Calculations with PBE in Quantum ESPRESSO provided the volume per atom and net spin moment per atom of the 16 crystals that contain iron in the table.

```
crystal              volume per atom (Å³)  net moment per atom (μB)
Cr2FeCoMo2B4 (P2/m)                  9.63                      0.22
FeCO3 (R-3c)                         9.89                      0.00
GaFeNi2N (P4/mmm)                   10.88                      0.41
Fe7Ni (Im-3m)                       11.66                      2.34
LiFeF4 (I4_1/amd)                   11.72                      0.83
SrFeCO2 (P4/mmm)                    11.95                      0.34
TaFeGePbO6 (F-43m)                  12.17                      0.23
MnFeF4 (Cmmm)                       12.97                      0.17
FeW (CsCl type)                     13.66                      0.91
Ba2NbFeO6 (Pmm2)                    13.81                      0.43
MnFePdPt (P4mm)                     14.72                      1.97
FePt3 (P4/mmm)                      14.91                      0.00
FeAuPd6 (P4/mmm)                    15.36                      0.61
InFePd6 (P4/mmm)                    15.62                      0.55
MnFeP2O6 (R3)                       15.67                      0.10
CsFeS2 (Immm)                       29.98                      0.00
```

No clear relation between the net spin moment per atom and the volume per atom is apparent in this table. The volume per atom ranges from 9.63 Å³ for Cr2FeCoMo2B4 to 29.98 Å³ for CsFeS2.